## Mean nearest-neighbour distance and shear modulus of crystals of space group P-3m1 that contain nitrogen

For 17 crystals of space group P-3m1 that contain nitrogen, the table gives the mean nearest-neighbour distance and shear modulus as calculated with r2SCAN using the unnamed plane-wave code.

\begin{tabular}{lrr}
\hline
crystal & mean nearest-neighbour distance (Å) & shear modulus (GPa) \\
\hline
LaIn2N3 & 2.42 & 64.7 \\
Nb4Ru2CN & 2.32 & 81.6 \\
YIn2N3 & 2.36 & 96.7 \\
Y2InN3 & 2.40 & 97.9 \\
Zr4Al2CN & 2.46 & 98.5 \\
Nb4Si2CN & 2.31 & 101.3 \\
LaSc2N3 & 2.35 & 109.2 \\
YSc2N3 & 2.30 & 147.4 \\
Sc5InN6 & 2.25 & 147.8 \\
TaMo2C2N & 2.17 & 148.9 \\
TiNbN2 & 2.15 & 166.5 \\
ZrHf2CN2 & 2.29 & 183.4 \\
Hf2NbCN2 & 2.26 & 184.4 \\
HfTi2CN2 & 2.17 & 185.3 \\
ZrHf2C2N & 2.29 & 192.2 \\
Hf2TiC2N & 2.24 & 200.3 \\
TaNbN2 & 2.22 & 224.4 \\
\hline
\end{tabular}

At 224.4 GPa, the shear modulus of TaNbN2 is the highest in the table. That of LaIn2N3, at 64.7 GPa, is the lowest. Crystals with a higher shear modulus tend to have a smaller mean nearest-neighbour distance, though not in every case. One exception is ZrHf2C2N. It has a higher shear modulus than TaMo2C2N, 192.2 GPa against 148.9 GPa, but a larger mean nearest-neighbour distance, 2.29 Å against 2.17 Å.

Calculations of this kind do not show whether all of these crystals can be made, and some exist only on paper.